For this part of the report we calculated the band gaps of 20 crystals that contain oxygen using r2SCAN in GPAW 26.7.0, and the results are collected in the table. Only the mean atomic mass is not a calculated result here. It follows from the formula alone.

\begin{tabular}{lrr}
\hline
crystal & mean atomic mass (u) & band gap (eV) \\
\hline
Mg5CdO6 (Cm) & 27.49 & 2.689 \\
CaVAsO6 (Cm) & 29.10 & 2.571 \\
V2Zn2O7 (C2/m) & 31.33 & 2.312 \\
TiNbO4 (Imm2) & 34.13 & 0.000 \\
MgHfAl2O6 (P4/mmm) & 35.28 & 2.845 \\
WSi2GeO8 (P3) & 36.72 & 0.000 \\
Ca2NbSnO6 (I4/m) & 38.78 & 0.000 \\
KNaTeO3 (P3) & 39.61 & 3.875 \\
LuYAl2O6 (R3) & 41.38 & 4.853 \\
BaSrTi2O6 (Amm2) & 41.67 & 2.391 \\
Cd2SiGeO6 (P2\_1/c) & 42.15 & 2.611 \\
Sc2TiBiO6 (R3) & 44.28 & 0.589 \\
LaYNb2O8 (P2) & 45.13 & 3.856 \\
SrHfFe2O6 (R32) & 47.38 & 0.153 \\
W2MoO9 (P4/mmm) & 50.64 & 0.157 \\
KTaO3 (cubic perovskite) & 53.61 & 2.616 \\
Ba3Sc2HfO9 (P-3m1) & 54.96 & 0.000 \\
Hf2GeO6 (P-3m1) & 58.40 & 2.697 \\
In4CO4 (Cmc2\_1) & 59.48 & 1.450 \\
PdPb2O3 (Immm) & 94.80 & 0.000 \\
\hline
\end{tabular}

LuYAl2O6 (41.38 u) and BaSrTi2O6 (41.67 u) hardly differ in mean atomic mass. Their band gaps, however, are 4.853 eV and 2.391 eV. The mean atomic mass and the band gap do not seem to be connected in any clear way here.